The table below lists the density of states near the Fermi level and work function of 15 films with (11-20) faces, all calculated with r2SCAN+SOC in the unnamed plane-wave code. All structures were first relaxed with PBEsol and then used as they were.

| crystal | crystal structure | film | DOS within 0.2 eV of the Fermi level (states/eV per atom) | work function (eV) |
|---|---|---|---|---|
| SrZnGaPt(11-20) | R3m | 6.5 Å | 0.367 | 2.9 |
| La2Al2I(11-20) | P6_3/mmc | 8.7 Å | 0.657 | 3.3 |
| BaSi2(11-20) | P6/mmm | 4.1 Å | 0.426 | 3.3 |
| TaNbN(11-20) | P3m1 | 4.6 Å | 0.639 | 3.5 |
| Li4MgHg2Ge(11-20) | R3m | 11.4 Å | 0.256 | 3.6 |
| Ta2C(11-20) | R-3m | 7.7 Å | 0.747 | 3.8 |
| Ta2CS(11-20) | – | 8 Å, C at the surface | 0.433 | 4.0 |
| ThHg2(11-20) | – | 7 Å, Hg at the surface | 0.866 | 4.2 |
| TaC(11-20) | WC type | 9.1 Å | 0.471 | 4.2 |
| TaNbN2(11-20) | P-6m2 | 4.4 Å | 0.601 | 4.2 |
| Ta10B3P5C2(11-20) | – | 8 Å, C at the surface | 0.480 | 4.2 |
| Ta2AsP(11-20) | – | 10 Å, As at the surface | 0.461 | 4.2 |
| GaInTe2(11-20) | R-3m | 6.3 Å | 0.247 | 4.4 |
| NbAlMo(11-20) | P3m1 | 11.3 Å | 0.692 | 4.4 |
| Ta10Ga2B3P5(11-20) | – | 8 Å, Ga at the surface | 0.574 | 4.8 |

In this table, the density of states near the Fermi level and the work function show no clear relation to each other.